For 11 crystals that contain potassium, the density, effective hole mass and effective electron mass were calculated with r2SCAN using GPAW, and the results are collected in the table below.

| crystal | structure | density (g/cm³) | hole mass (mₑ) | electron mass (mₑ) |
|---|---|---|---|---|
| K3BiCl6 | Fm-3m | 2.538 | 1.642 | 0.7 |
| K2BrClO6 | R3m | 2.896 | 2.024 | 0.9 |
| K2Hg3Ge2S8 | C2 | 4.528 | 0.847 | 0.4 |
| K3SbCl6 | Fm-3m | 2.200 | 1.539 | 0.7 |
| KBrO3 | R3m | 3.273 | 1.378 | 0.7 |
| CsKI2 | P-3m1 | 3.440 | 1.217 | 0.4 |
| KInTe2 | I4/mcm | 4.862 | 0.638 | 0.3 |
| KLi2Sb | Heusler | 3.118 | 0.274 | 0.4 |
| KYSn2O6 | Amm2 | 5.844 | 1.639 | 0.2 |
| KICl2 | R-3m | 3.064 | 1.316 | 1.1 |
| KGeI3 | cubic perovskite | 3.962 | 0.045 | 0.1 |

Of the crystals in the table, KYSn2O6 has the highest density (5.844 g/cm³) and K3SbCl6 the lowest (2.200 g/cm³). The effective electron mass and the density tend to move in opposite directions: crystals with a larger effective electron mass mostly show a lower density. KICl2 departs from this tendency: its effective electron mass is larger than that of K3SbCl6 (1.1 mₑ against 0.7 mₑ), yet its density is higher (3.064 g/cm³ against 2.200 g/cm³). The 4 crystals that contain chlorine have a mean density of 2.675 g/cm³, against 4.147 g/cm³ for the remaining crystals.